Using PBE in GPAW 26.7.0, we calculated the density of states near the Fermi level, maximum atomic spin moment, surface energy and work function of 11 films that contain niobium, and the results are listed below.

| crystal | crystal structure | film | DOS within 0.2 eV of the Fermi level (states/eV per atom) | max. spin moment of an atom (μB) | surface energy (J/m²) | work function (eV) |
|---|---|---|---|---|---|---|
| NbMn(010) | Cmmm | 9.0 Å | 1.08 | 1.97 | 1.941 | 4.312 |
| NbFe6Ge6(10-11) | P6/mmm | 11.5 Å | 0.92 | 2.22 | 1.375 | 4.528 |
| NbMnP(010) | Pnma | 5.4 Å | 0.88 | 2.89 | 2.466 | 4.298 |
| NbMn2Al(110) | Heusler | 4.2 Å | 0.82 | 2.18 | 2.156 | 4.341 |
| NbMnB2(010) | Amm2 | 9.6 Å | 0.70 | 2.96 | 3.332 | 4.285 |
| NbMnGe4(100) | C2/m | 8.4 Å | 0.68 | 2.21 | 0.896 | 4.452 |
| NbCr3C4(100) | C2/m | 9.6 Å | 0.67 | 1.44 | 2.360 | 3.970 |
| NbMnP2(10-10) | P-3m1 | 5.7 Å | 0.65 | 2.95 | 1.399 | 4.880 |
| NbMnAs2(10-10) | P-3m1 | 6.2 Å | 0.58 | 3.24 | 1.004 | 4.761 |
| TiNbO4(100) | I-4m2 | 3.9 Å | 0.44 | 0.00 | 0.487 | 3.978 |
| NbVO4(100) | Imm2 | 6.0 Å | 0.28 | 1.60 | 0.404 | 4.273 |

A larger maximum atomic spin moment mostly comes with a larger work function in this table, though not in every case. Exceptions exist. For NbMnB2(010), the maximum atomic spin moment is 2.96 μB and the work function 4.285 eV, for NbMnGe4(100) they are 2.21 μB and 4.452 eV, so the maximum atomic spin moment of NbMnB2(010) is larger while its work function is smaller. The largest maximum atomic spin moment in the table belongs to NbMnAs2(10-10) (3.24 μB). The smallest maximum atomic spin moment belongs to TiNbO4(100) (0.00 μB). Of the crystals listed, 7 contain manganese. Their mean maximum atomic spin moment is 2.63 μB, while the others have a mean of 1.31 μB.